For 9 crystals that contain oxygen, the table gives the minimum direct gap, density and volume per atom as calculated with revPBE+D3(BJ) in SIESTA 5.4.2. The mean atomic mass is not a calculated result but follows from the formula.

```
crystal   structure  minimum direct gap (eV)  density (g/cm³)  mean atomic mass (u)  volume per atom (Å³)
ZnAu2O4    I4_1/amd                    1.117             8.87                  74.8                 13.99
Sn3PbO4        Pmm2                    1.665             7.11                  78.4                 18.31
SnO2         rutile                    0.317             6.54                  50.2                 12.75
Cs2IBrO6         Cm                    2.696             4.61                  56.9                 20.50
RbCuO        I4/mmm                    1.331             4.27                  55.0                 21.40
MgO       rock salt                    4.773             3.57                  20.2                  9.38
RbClO3          R3m                    4.764             3.13                  33.8                 17.91
BeO        wurtzite                    7.616             3.01                  12.5                  6.89
Na2CO3         C2/m                    4.455             2.56                  17.7                 11.45
```

A larger minimum direct gap tends to go with a lower density. Not all crystals follow this. MgO has a larger minimum direct gap than Na2CO3 (4.773 eV against 4.455 eV) but a higher density (3.57 g/cm³ against 2.56 g/cm³). Of all entries, BeO has the largest minimum direct gap (7.616 eV) and SnO2 the smallest minimum direct gap (0.317 eV).